We consider 6 films that contain titanium. Their density of states near the Fermi level and net spin moment per atom were calculated at the LDA level with CP2K 2026.2 and are listed in the table. The calculations start from structures that had been relaxed with PBE.

\begin{tabular}{lrrrr}
\hline
crystal & crystal structure & film & DOS within 0.2 eV of the Fermi level (states/eV per atom) & net moment per atom (μB) \\
\hline
Ti4AlGaSi2(010) & – & 10 Å, Al at the surface & 1.03 & 0.12 \\
Ti4GaCdSi2(010) & – & 10 Å, Cd at the surface & 0.98 & 0.13 \\
Ti2CrN3(10-10) & P-3m1 & 10.4 Å & 0.90 & 0.00 \\
Ti4GaSi2Ge(010) & – & 10 Å, Ge at the surface & 0.90 & 0.13 \\
TiVGe4(110) & F222 & 8.6 Å & 0.66 & 0.15 \\
TiVO4(100) & Cmmm & 6.5 Å & 0.24 & 0.17 \\
\hline
\end{tabular}

The density of states near the Fermi level ranges from 0.24 states/eV per atom for TiVO4(100) to 1.03 states/eV per atom for Ti4AlGaSi2(010). Crystals with a larger net spin moment per atom tend to have a lower density of states near the Fermi level, although the trend is not strict.

An example that departs from the trend is Ti4GaCdSi2(010). Its net spin moment per atom of 0.13 μB lies above the 0.00 μB of Ti2CrN3(10-10), yet its density of states near the Fermi level is higher: 0.98 states/eV per atom against 0.90 states/eV per atom. Taking only the 3 crystals that contain silicon, the mean density of states near the Fermi level comes to 0.97 states/eV per atom. Over all other entries it is 0.60 states/eV per atom.